The work function and density of states near the Fermi level given here for 12 films with (110) faces were obtained by calculation, with PBEsol as the method and VASP 6.6.1 as the code.

| crystal | crystal structure | film | work function (eV) | DOS within 0.2 eV of the Fermi level (states/eV per atom) |
|---|---|---|---|---|
| Ni2AgAu(110) | – | 8 Å, Au at the surface | 5.25 | 1.42 |
| AlCo(110) | – | 8 Å, Al at the surface | 4.95 | 0.72 |
| V(110) | bcc | 10.5 Å | 4.86 | 1.62 |
| Al5Ni7Ge2(110) | – | 14 Å, Ge at the surface | 4.78 | 0.43 |
| WGe2(110) | I4/mmm | 7.0 Å | 4.47 | 0.63 |
| AlFe(110) | CsCl type | 4.0 Å | 4.47 | 1.02 |
| TiRh2W(110) | P4/mmm | 5.9 Å | 4.46 | 0.96 |
| MgAu(110) | CsCl type | 11.5 Å | 4.17 | 0.35 |
| Nb4SbO5(110) | – | 10 Å, Sb at the surface | 4.15 | 0.54 |
| Sr3Zn4Sb4(110) | Immm | 13.1 Å | 3.07 | 0.35 |
| ZrTi3N4(110) | P4/mmm | 8.6 Å | 2.60 | 0.45 |
| LuH2(110) | fluorite | 8.8 Å | 1.99 | 0.23 |

The largest work function in this set belongs to Ni2AgAu(110) (5.25 eV), and the smallest work function belongs to LuH2(110) (1.99 eV). As a broad tendency, the crystals with a larger work function are also the ones with a higher density of states near the Fermi level, though not in every case. Not every pair fits the tendency. The work function of Al5Ni7Ge2(110) (4.78 eV) is larger than that of TiRh2W(110) (4.46 eV), but the density of states near the Fermi level of Al5Ni7Ge2(110), 0.43 states/eV per atom, is lower than the 0.96 states/eV per atom found for TiRh2W(110). The tendency is broken by MgAu(110) and ZrTi3N4(110) as well, since MgAu(110) has the larger work function (4.17 eV against 2.60 eV) while its density of states near the Fermi level, 0.35 states/eV per atom, is lower than the 0.45 states/eV per atom of ZrTi3N4(110). The crystals V(110) and Al5Ni7Ge2(110) have nearly the same work function (4.86 eV and 4.78 eV) but clearly different values of density of states near the Fermi level, 1.62 states/eV per atom and 0.43 states/eV per atom respectively.